# Band gaps of crystals that contain gallium: calculated values

I calculated the band gaps of 18 crystals that contain gallium with r2SCANh, using the unnamed plane-wave code, and the values are collected below. The calculations start from structures previously relaxed with PBE. The mean atomic mass requires no calculation beyond the formula itself.

| crystal | structure | band gap (eV) | mean atomic mass (u) |
|---|---|---|---|
| GaAlSb2 | Cm | 1.028 | 85.06 |
| GaInAs2 | R3m | 0.307 | 83.60 |
| GaInAs2 | P-4m2 | 0.499 | 83.60 |
| Ga2AsP | P3m1 | 1.621 | 61.34 |
| GaIn2BiO6 | R3 | 2.705 | 60.43 |
| LuGaIn2O6 | R3 | 3.290 | 57.03 |
| AlGaAsP | Cm | 2.079 | 50.65 |
| La2GaFeO6 | R-3 | 2.880 | 49.94 |
| YGaIn2O6 | R3 | 3.369 | 48.43 |
| ScGaIn2O6 | R3 | 3.579 | 44.03 |
| AlGaIn2O6 | R3 | 3.326 | 42.23 |
| GaAlP2 | Cm | 2.459 | 39.66 |
| YSc3GaN5 | R3m | 1.334 | 36.35 |
| ScGaN2 | C2 | 2.643 | 35.67 |
| LuSc3Al2Ga2O12 | R3 | 5.905 | 34.76 |
| GaAlN2 | Cm | 3.957 | 31.18 |
| GaPO4 | P3_121 | 6.041 | 27.45 |
| ScAl2GaO6 | P2_1/c | 4.127 | 26.46 |

The band gap and the mean atomic mass tend to run against each other: a larger band gap mostly comes with a lower mean atomic mass. An exception to this tendency: LuGaIn2O6 has a band gap of 3.290 eV, above the 1.334 eV of YSc3GaN5, but its mean atomic mass (57.03 u) is higher than that of YSc3GaN5 (36.35 u). GaPO4 has the largest band gap in the table (6.041 eV), and GaInAs2 (R3m) has the smallest band gap (0.307 eV). The mean band gap is 1.127 eV for the 4 crystals that contain arsenic and 3.332 eV for the remaining ones.